**Results: mean nearest-neighbour distance and surface energy of films with (010) faces that contain oxygen**

This page collects the mean nearest-neighbour distance and surface energy of 9 films with (010) faces that contain oxygen, as calculated with MACE-MPA-0 in MACE.

| crystal | crystal structure | film | mean nearest-neighbour distance (Å) | surface energy (J/m²) |
|---|---|---|---|---|
| Li2CuO2(010) | Immm | 3.7 Å | 1.911 | 0.66 |
| Ba2LaSbO6(010) | C2/m | 6.1 Å | 2.167 | 1.15 |
| CrIn2TeO8(010) | Cmmm | 10.3 Å | 1.979 | 0.48 |
| TaNb3O8(010) | Cmmm | 3.5 Å | 1.986 | 1.23 |
| PtIrO4(010) | Cmmm | 6.5 Å | 1.978 | 1.10 |
| TiGeO4(010) | Cmmm | 12.9 Å | 1.877 | 0.71 |
| HfTiO4(010) | P2_1/m | 7.3 Å | 1.886 | 0.51 |
| TiVO4(010) | Cmmm | 6.5 Å | 1.859 | 0.32 |
| HfO2(010) | Pca2_1 | 10.1 Å | 2.063 | 1.63 |

Ba2LaSbO6(010) has the largest mean nearest-neighbour distance in the table, at 2.167 Å, while TiVO4(010) has the smallest mean nearest-neighbour distance, at 1.859 Å. The surface energy and the mean nearest-neighbour distance go roughly together in this table, in that a higher surface energy usually comes with a larger mean nearest-neighbour distance. Comparing TiGeO4(010) and CrIn2TeO8(010) shows an exception. The surface energy is higher for TiGeO4(010) (0.71 J/m²) than for CrIn2TeO8(010) (0.48 J/m²). The mean nearest-neighbour distance, however, is smaller for TiGeO4(010) (1.877 Å) than for CrIn2TeO8(010) (1.979 Å).